# Table of maximum zone-centre phonon frequency without LO shift and density for crystals that contain boron

Using SevenNet-l3i5 in SevenNet, we calculate the maximum zone-centre phonon frequency without LO shift and density for each of 12 crystals that contain boron. The table shows the values.

| crystal | max. phonon at Γ, no LO shift (cm⁻¹) | density (g/cm³) |
|---|---|---|
| ThOs2B2 (Fddd) | 800.53 | 13.7 |
| Mn2InB2 (Cmmm) | 889.39 | 7.6 |
| Nb4BPTe2 (P-3m1) | 489.89 | 7.6 |
| CoNiB2 (Pmn2_1) | 687.16 | 7.3 |
| NbB2 (P6/mmm) | 794.92 | 6.8 |
| ThB12 (Fm-3m) | 902.69 | 5.5 |
| SmB5C (P4mm) | 1328.11 | 5.3 |
| RbHg2BO3F2 (R32) | 1195.85 | 5.0 |
| LaGa3B4O12 (R32) | 1285.76 | 4.7 |
| MnCoB8 (P2/m) | 874.19 | 4.6 |
| VMnB2O6 (R-3) | 1082.32 | 3.8 |
| B3AsO6 (C2) | 1407.75 | 3.0 |

The density is highest for ThOs2B2, at 13.7 g/cm³, and lowest for B3AsO6, at 3.0 g/cm³. Crystals with a higher maximum zone-centre phonon frequency without LO shift mostly have a lower density. SmB5C and MnCoB8 go against this tendency. The maximum zone-centre phonon frequency without LO shift of SmB5C is higher (1328.11 cm⁻¹ against 874.19 cm⁻¹), yet its density is higher (5.3 g/cm³ against 4.6 g/cm³). Likewise, Mn2InB2 shows the higher maximum zone-centre phonon frequency without LO shift (889.39 cm⁻¹, compared with 794.92 cm⁻¹ for NbB2), while its density is higher: 7.6 g/cm³ against 6.8 g/cm³ for NbB2. We split the table into the 4 crystals that contain oxygen and the others. The mean density is 4.1 g/cm³ for the first group and 7.3 g/cm³ for the second. A close match in maximum zone-centre phonon frequency without LO shift (800.53 cm⁻¹ for ThOs2B2, 794.92 cm⁻¹ for NbB2) does not carry over to the density, which is 13.7 g/cm³ for ThOs2B2 and 6.8 g/cm³ for NbB2. Calculations of this kind do not show whether all of these crystals can be made, and some exist only on paper.